Volume per atom and density of crystals that contain oxygen from calculation

The table lists the volume per atom and density of 12 crystals that contain oxygen, calculated with SevenNet-0+D3(BJ) in SevenNet.

```
crystal            volume per atom (Å³)  density (g/cm³)
SiO2 (P4_12_12)                  13.857              2.4
CsNaH2O2 (Pm)                    17.908              2.9
La4GaAgO8 (C2/m)                 14.734              6.9
ZnO (rock salt)                   9.952              6.8
AlGaO3 (C2/m)                     9.989              4.8
GaInO3 (R3m)                     11.776              6.6
Sr2NiSeO6 (I4/m)                 11.751              5.8
MgZnRh4O8 (F-43m)                11.339              6.6
LiLa4GaO8 (C2/m)                 13.353              6.8
LuSbO4 (P2_12_12)                12.463              8.0
Mg2Cd3O5 (R3m)                   14.712              5.3
HfSi2SnO8 (Imm2)                 10.139              6.6
```

LuSbO4 has the highest density in the table, and SiO2 has the lowest density. No systematic trend connects the density with the volume per atom in the table. For a crystal, the density is the mean atomic mass divided by the volume per atom, and with u and Å³ a factor of 1.6605 converts it to g/cm³. La4GaAgO8 and ZnO are close in density (6.9 g/cm³ versus 6.8 g/cm³) but differ clearly in volume per atom (14.734 Å³ versus 9.952 Å³).